A look at distance to the site's neighbours and substitution energy in nitrogen-doped crystals

Calculations with PBE in SIESTA give the distance to the site's neighbours and substitution energy of 6 nitrogen-doped crystals, collected in the table below.

```
crystal     crystal structure                     defect  mean distance to neighbours (Å)  substitution energy (eV)
SiBi12O20                 I23  N-doped, cell of 33 atoms                           2.3306                     4.460
Ca4P2O                 I4/mmm  N-doped, cell of 35 atoms                           2.2698                     4.561
InGaZnO4                  R3m  N-doped, cell of 28 atoms                           2.0098                     4.538
Ba2LaCu3O7               Pmmm  N-doped, cell of 26 atoms                           1.9116                     3.994
Re2MoO9                  Cmmm  N-doped, cell of 24 atoms                           1.8717                     3.285
NaInRe2O8                 I-4  N-doped, cell of 24 atoms                           1.7607                     3.451
```

Where the distance to the site's neighbours is larger, the substitution energy is mostly higher too. N-doped SiBi12O20 and N-doped Ca4P2O go against this tendency. N-doped SiBi12O20 has the larger distance to the site's neighbours (2.3306 Å against 2.2698 Å), yet its substitution energy is lower than that of N-doped Ca4P2O: 4.460 eV compared with 4.561 eV. N-doped Ca4P2O tops the list for substitution energy with 4.561 eV, while N-doped Re2MoO9 comes last with 3.285 eV.